**Table of densities of states near the Fermi level for crystals of three elements**

The table below lists the densities of states near the Fermi level of 8 crystals of three elements, calculated with PBE in GPAW. Structural relaxation was carried out separately, with rev-vdW-DF2, prior to these calculations. The mean atomic mass is not a result of the calculations. It follows directly from the chemical formula.

| crystal | structure | mean atomic mass (u) | DOS within 0.2 eV of the Fermi level (states/eV per atom) |
|---|---|---|---|
| InCuSn | I4mm | 99.0 | 0.44 |
| Ga2BiCl | P-6m2 | 96.0 | 0.29 |
| PtWS4 | P2/m | 84.5 | 0.47 |
| Ga2SbCl | P-6m2 | 74.2 | 0.24 |
| Ga2AsCl | P-6m2 | 62.5 | 0.23 |
| YAuH4 | Cmmm | 48.3 | 0.08 |
| Cu3GeO4 | Cm | 40.9 | 0.52 |
| BSbN2 | P-6m2 | 40.1 | 0.52 |

Consider Ga2AsCl 0.23 states/eV per atom, Ga2SbCl 0.24 states/eV per atom, Ga2BiCl 0.29 states/eV per atom. Only one element is exchanged, each time for the next one down the group, and the density of states near the Fermi level rises every time. Within this set, the density of states near the Fermi level does not follow the mean atomic mass in any clear way. The mean density of states near the Fermi level is 0.25 states/eV per atom over the 3 crystals that contain chlorine and 0.41 states/eV per atom over the rest.